Using the unnamed code with r2SCAN, we calculated the mean nearest-neighbour distance, electron affinity and minimum direct gap of 14 films with (11-20) faces. The table summarizes the values.

```
crystal,crystal structure,film,mean nearest-neighbour distance (Å),electron affinity (eV),minimum direct gap (eV)
InBPN(11-20),P3m1,10.1 Å,1.7692,4.14,0.57
ZnCdSe2(11-20),R3m,10.3 Å,2.4723,4.03,1.91
MgZnHgTe3(11-20),P3m1,9.0 Å,2.6852,3.76,1.77
Al3GaO6(11-20),R-3,9.8 Å,1.7987,3.94,4.13
HgGeS(11-20),P3m1,8.9 Å,2.4918,4.36,1.28
MgZnSe2(11-20),P3m1,10.4 Å,2.4498,3.36,2.86
BaNiO3(11-20),P6_3mc,8.4 Å,2.0083,4.17,1.08
ZnSnSbAs(11-20),R3m,4.3 Å,2.5239,4.24,1.18
CdS(11-20),wurtzite,12.6 Å,2.4992,4.25,2.09
Li5NCl2(11-20),R-3m,3.6 Å,2.0478,1.65,1.46
AlInP2(11-20),P3m1,10.0 Å,2.3919,3.86,2.12
K4ZnP2(11-20),R-3m,11.3 Å,2.7656,1.83,0.92
AlInBiAs(11-20),R3m,15.6 Å,2.5682,4.18,0.55
GaAlP2(11-20),P3m1,5.8 Å,2.3257,4.50,1.69
```

At the upper end of the electron affinity values is GaAlP2(11-20), with 4.50 eV. At the lower end is Li5NCl2(11-20), with 1.65 eV. Knowing the minimum direct gap of a crystal in this table says little about its electron affinity.